Unnamed-code calculations with PBE supplied the outward shift of the neighbours and density of states near the Fermi level of the 18 point defects in crystals that contain iron tabulated below.

| crystal | crystal structure | defect | mean outward shift of neighbours (Å) | DOS within 0.4 eV of the Fermi level (states/eV per atom) |
|---|---|---|---|---|
| FeNi6Os | C2/m | Ni vacancy (next to 2 Fe, 8 Ni and 2 Os), cell of 31 atoms | −0.04 | 1.24 |
| Fe3Ni2 | C2/m | Fe vacancy (next to 8 Fe and 4 Ni), cell of 29 atoms | −0.04 | 0.98 |
| Fe3CoNi8 | Cmmm | Co-on-Fe antisite (next to 2 Co and 10 Ni), cell of 24 atoms | −0.01 | 0.92 |
| Fe4Co3Ni | I4/mmm | Co vacancy (site 1 of 2), cell of 31 atoms | −0.09 | 0.90 |
| AlFe3 | Fm-3m | Fe vacancy (next to 8 Fe), cell of 31 atoms | −0.13 | 0.88 |
| ScFeGe | P-62m | Ge vacancy (next to 6 Fe and 3 Sc), cell of 26 atoms | −0.13 | 0.88 |
| Fe5CoNi2Pd2 | P2/m | Fe-on-Ni antisite, cell of 30 atoms | 0.01 | 0.88 |
| Ti4CrFe2Ni | R3m | Cr-on-Ni antisite, cell of 32 atoms | 0.00 | 0.87 |
| Fe3CoNi3Pt5 | P2/m | Pt-on-Ni antisite (next to 1 Co, 4 Fe and 7 Pt), cell of 24 atoms | 0.04 | 0.86 |
| FeCo | C2/m | Fe vacancy (next to 4 Co and 4 Fe), cell of 23 atoms | −0.04 | 0.82 |
| Fe7Co6Ni | P2/m | Co-on-Fe antisite (site 2 of 4), cell of 28 atoms | 0.03 | 0.81 |
| Fe6Co5Ni | Pmmm | Co vacancy (site 1 of 3), cell of 23 atoms | −0.10 | 0.80 |
| Fe2O3 | R-3c | Fe vacancy, cell of 39 atoms | 0.09 | 0.74 |
| La2FeCoSi2 | P-4m2 | Si-on-Fe antisite, cell of 24 atoms | 0.11 | 0.68 |
| FeCuIr4Se8 | F-43m | Se vacancy (next to 1 Fe and 3 Ir), cell of 27 atoms | 0.05 | 0.50 |
| FeCoSi4 | R-3m | Fe vacancy, cell of 23 atoms | 0.02 | 0.49 |
| ZnFeNiO4 | Imma | Fe vacancy, cell of 27 atoms | 0.21 | 0.49 |
| Ba2NbFeO6 | Amm2 | O vacancy (next to 1 Nb), cell of 29 atoms | 0.12 | 0.22 |

A higher density of states near the Fermi level goes, on the whole, with a smaller outward shift of the neighbours. Against the trend, the Fe-on-Ni antisite in Fe5CoNi2Pd2 combines a higher density of states near the Fermi level than the Co vacancy in Fe6Co5Ni (0.88 states/eV per atom versus 0.80 states/eV per atom) with a larger outward shift of the neighbours (0.01 Å versus −0.10 Å). Split by whether they contain oxygen, the crystals give mean outward shifts of the neighbours of 0.14 Å for the 3 that do and −0.02 Å for the others.